**Sheets that contain chlorine: ionisation energy and minimum direct gap**

Calculated with LDA in GPAW, the ionisation energy and minimum direct gap of 8 sheets that contain chlorine are collected in the table below. Structures used here come from an earlier relaxation with r2SCAN+D3(BJ).

```
crystal,form,ionisation energy (eV),minimum direct gap (eV)
Cd3Br4Cl2,2 layers,7.5,3.15
ScAlCl6,2 layers,8.2,3.65
CdCl2,"parallel, Cl over Cl",8.2,3.74
MgCl2,2 layers,7.9,4.18
YCl3,single layer,8.4,4.75
AlCl3,3 layers,7.6,5.32
AlClO,2 layers,8.0,5.97
BeCl2,single layer,7.8,6.61
```

Of all entries, YCl3 shows the highest ionisation energy and Cd3Br4Cl2 the lowest, with 8.4 eV and 7.5 eV respectively. Across this set, the minimum direct gap does not follow the ionisation energy in any clear way.